**Formation energy, longitudinal speed of sound, bulk modulus and transverse speed of sound across crystals of space group Pmm2 that contain silicon**

Using UPET 0.3.1 with PET-OMat-S, the formation energy, longitudinal speed of sound, bulk modulus and transverse speed of sound were calculated for 9 crystals of space group Pmm2 that contain silicon, and the results are collected below.

```
crystal      formation energy (eV/atom)  longitudinal speed of sound (km/s)  bulk modulus (GPa)  transverse speed of sound (km/s)
TiMoSi2                         −0.3919                               6.945                 168                             3.749
Ti2NbMoSi8                      −0.4197                               6.928                 144                             3.716
VNi2Si                          −0.3090                               6.131                 195                             2.726
NbWSiC                          −0.0578                               6.029                 222                             3.133
ZrWMo2Si4                       −0.2377                               5.793                 169                             2.897
CoMoSiGe                        −0.1050                               5.507                 178                             2.438
Ti2Ta2Si3Ge                     −0.3610                               5.213                 142                             2.676
CoPtSiGe                        −0.3032                               4.831                 174                             2.285
La4Mn3FeSi4                     −0.5271                               3.182                  21                             2.215
```

A higher bulk modulus is, for the most part, accompanied by a higher formation energy. The tendency does not hold for VNi2Si and ZrWMo2Si4. Although VNi2Si has a higher bulk modulus (195 GPa, against 169 GPa for ZrWMo2Si4), its formation energy of −0.3090 eV/atom is lower than the −0.2377 eV/atom of ZrWMo2Si4.

The 3 crystals that contain titanium have a mean formation energy of −0.3909 eV/atom, compared with −0.2566 eV/atom for the rest. Among the crystals listed, NbWSiC has the highest formation energy (−0.0578 eV/atom) and La4Mn3FeSi4 the lowest (−0.5271 eV/atom).